Table of substitution energy and maximum atomic spin moment for iron-doped crystals that contain platinum

This table covers 9 iron-doped crystals that contain platinum. For each one it gives the substitution energy and maximum atomic spin moment. We calculated these with PBEsol, using the unnamed code.

\begin{tabular}{lrrrr}
\hline
crystal & crystal structure & defect & substitution energy (eV) & max. spin moment of an atom (μB) \\
\hline
Al2Pt & antifluorite & Fe-doped, cell of 48 atoms & 2.69 & 0.95 \\
V3Pt & Pm-3n & Fe-doped, cell of 32 atoms & 0.79 & 1.51 \\
TiPt3 & Cu3Au type & Fe-doped, cell of 32 atoms & 0.58 & 1.59 \\
AlPt & P2\_13 & Fe-doped, cell of 32 atoms & 1.99 & 1.76 \\
Al3NiCuPt & R3m & Fe-doped, cell of 24 atoms & 0.59 & 2.74 \\
Cu3Pt & Cu3Au type & Fe-doped, cell of 32 atoms & 1.30 & 2.92 \\
HgPt5P & P4/mmm & Fe-doped, cell of 28 atoms & 0.52 & 3.08 \\
AgPt3 & Cu3Au type & Fe-doped, cell of 32 atoms & -0.84 & 3.27 \\
MnPt & P4/mmm & Fe-doped, cell of 32 atoms & 0.31 & 3.44 \\
\hline
\end{tabular}

The substitution energy is highest for Fe-doped Al2Pt, at 2.69 eV. It is lowest for Fe-doped AgPt3, at −0.84 eV. Crystals with a larger maximum atomic spin moment mostly have a lower substitution energy. This is a trend, not a strict rule. An exception is Fe-doped Cu3Pt. Its maximum atomic spin moment is larger than that of Fe-doped TiPt3, at 2.92 μB against 1.59 μB. Its substitution energy is higher, though, at 1.30 eV against 0.58 eV. The 3 crystals that contain aluminium have a mean substitution energy of 1.76 eV. For the rest, the mean is 0.44 eV.